## Calculated density, elastic constant C44 and Debye temperature for crystals of space group P-4m2

For 15 crystals of space group P-4m2, density, elastic constant C44 and Debye temperature were calculated with PET-OMat-S using UPET. The results are given below.

```
crystal	density (g/cm³)	C44 (GPa)	elastic Debye temperature (K)
SiC3	3.29	275.7	1398.72
Mn4GaCo2Si	7.85	136.6	533.48
InBN2	6.25	111.1	626.67
MnFeNi3Pt3	13.72	109.5	350.26
MnCoNi3Pt3	13.87	104.8	344.08
Sc2Fe3Ru3C2	7.77	80.4	508.94
Ge3C	5.48	70.8	382.44
Li12CrMoN8	2.71	64.9	780.08
AlBSb2	4.84	48.4	318.89
BiVO4	7.90	39.0	476.12
PtSnS4	5.37	33.9	265.31
MgZn3Se4	4.56	31.5	262.66
Zn2TeSe	5.27	31.2	233.71
Sc2Pd3Ru3C2	8.70	23.6	336.22
Li2CrTe2	4.01	4.3	145.02
```

Elastic constant C44 ranges from 4.3 GPa for Li2CrTe2 to 275.7 GPa for SiC3. The data show a tendency for a higher Debye temperature to go with a higher elastic constant C44. Li12CrMoN8 and MnFeNi3Pt3 deviate from this tendency. Li12CrMoN8 has the higher Debye temperature of the two (780.08 K against 350.26 K), yet its elastic constant C44 is lower than that of MnFeNi3Pt3 (64.9 GPa against 109.5 GPa).